Calculated formation energy and net spin moment per atom of crystals that contain iron

The table below gives the formation energy and net spin moment per atom of 10 crystals that contain iron, which I calculated with PBE+U in VASP 6.6.1.

| crystal | structure | formation energy (eV/atom) | net moment per atom (μB) |
|---|---|---|---|
| Ba2FeWO6 | I4/mmm | -2.68 | 0.00 |
| BaFe2B2O6 | I4/mcm | -2.49 | 0.00 |
| FeCuSe2O8 | C2/m | -1.16 | 0.00 |
| TiFeO2F2 | C2/c | -2.97 | 0.00 |
| Fe6WO12 | P1 | -1.76 | 0.00 |
| V4Mn3Fe2O18 | P-1 | -2.03 | 0.04 |
| Fe11CuO16 | C2 | -1.60 | 0.11 |
| Na5FeO4 | Pmmn | -1.66 | 0.50 |
| EuFe4Co5Ge4 | I4/mcm | -0.15 | 0.53 |
| Gd2Fe17C | C2/m | -0.03 | 1.17 |

Where the net spin moment per atom is larger, the formation energy tends to be higher too. V4Mn3Fe2O18 and FeCuSe2O8 go against this: V4Mn3Fe2O18 has the larger net spin moment per atom of the two (0.04 μB against 0.00 μB), yet its formation energy is lower (-2.03 eV/atom against -1.16 eV/atom).